Values of volume per atom, effective hole mass and minimum direct gap in crystals that contain sulfur

The volume per atom, effective hole mass and minimum direct gap in this table rest on calculations with PBEsol in VASP and cover 17 crystals that contain sulfur.

| crystal | structure | volume per atom (Å³) | hole mass (mₑ) | minimum direct gap (eV) |
|---|---|---|---|---|
| Pb6Te2SeS3 | P3m1 | 35.48 | 0.30 | 0.784 |
| Ba5Se4S | Immm | 34.43 | 0.48 | 1.929 |
| CsInS3 | P2_1/c | 32.70 | 1.86 | 2.053 |
| Pb6SeS5 | P-6m2 | 31.89 | 0.26 | 1.175 |
| Cd4Pb2SeS5 | P3m1 | 28.15 | 1.16 | 1.112 |
| Sb3AsS3 | R3m | 27.70 | 1.05 | 1.820 |
| Mg6Te2SeS3 | P3m1 | 26.38 | 0.49 | 1.364 |
| MgZn5Te3S3 | P3m1 | 24.03 | 0.25 | 0.426 |
| Zn3Cd2Se4S | R3m | 23.97 | 0.27 | 0.748 |
| Mg5Cd3S8 | P3m1 | 23.38 | 0.56 | 1.727 |
| ZnCd3S4 | Pm | 23.30 | 0.31 | 1.121 |
| AlAgSeS | Cc | 22.27 | 0.44 | 1.423 |
| Ag6BiPS6 | R3 | 20.95 | 0.71 | 1.453 |
| AlAgS2 | I-42d | 20.67 | 0.69 | 1.832 |
| ScGa2InS6 | R3 | 19.62 | 0.85 | 1.359 |
| La2SO2 | P-3m1 | 19.19 | 1.55 | 3.170 |
| Cu4SO | P-43m | 15.59 | 0.35 | 1.144 |

The minimum direct gap ranges from 0.426 eV for MgZn5Te3S3 to 3.170 eV for La2SO2. As a rule, the minimum direct gap is larger where the effective hole mass is larger, with some exceptions. Against the trend, the minimum direct gap of Cd4Pb2SeS5 is smaller than that of Ba5Se4S, 1.112 eV against 1.929 eV, although its effective hole mass is larger, 1.16 mₑ against 0.48 mₑ. Among the crystals that contain zinc, 3 in number, the minimum direct gap averages 0.765 eV. Among the rest it averages 1.596 eV.